For 11 copper interstitials in crystals that contain germanium, the table gives the maximum shift of a host atom and defect formation energy as calculated with SevenNet-0 in SevenNet.

| crystal | crystal structure | defect | max. shift of a host atom (Å) | defect formation energy (eV) |
|---|---|---|---|---|
| Si7Ge3 | R3m | Cu interstitial, cell of 31 atoms | 0.046 | 0.66 |
| Si2Ge | Imm2 | Cu interstitial, cell of 31 atoms | 0.048 | 0.66 |
| Ge | diamond | Cu interstitial, cell of 33 atoms | 0.056 | 0.78 |
| Si3Ge2 | C2/m | Cu interstitial, cell of 31 atoms | 0.057 | 0.72 |
| Si7Ge5 | Cm | Cu interstitial, cell of 25 atoms | 0.059 | 0.68 |
| SiGe | P-3m1 | Cu interstitial, cell of 37 atoms | 0.070 | 0.76 |
| Si5GeC6 | P3m1 | Cu interstitial, cell of 49 atoms | 0.133 | 3.59 |
| Ge3N4 | P6_3/m | Cu interstitial, cell of 29 atoms | 0.217 | 2.26 |
| SiGe5N8 | I-4 | Cu interstitial, cell of 29 atoms | 0.348 | 4.07 |
| BaAlGeF | P4/nmm | Cu interstitial, cell of 33 atoms | 0.569 | 1.05 |
| Si3Ge3SnC | R3m | Cu interstitial, cell of 33 atoms | 2.298 | 1.41 |

Defect formation energy and maximum shift of a host atom mostly rise together: a higher defect formation energy usually means a larger maximum shift of a host atom. The Cu interstitial in Si5GeC6 and the Cu interstitial in BaAlGeF are an exception. With 3.59 eV against 1.05 eV, the Cu interstitial in Si5GeC6 has the higher defect formation energy, yet its maximum shift of a host atom of 0.133 Å is smaller than the 0.569 Å of the Cu interstitial in BaAlGeF. At 2.298 Å, the maximum shift of a host atom of the Cu interstitial in Si3Ge3SnC is the largest in the table. At 0.046 Å, that of the Cu interstitial in Si7Ge3 is the smallest. Each defect is neutral, and its energy counts atoms as exchanged with the pure elements.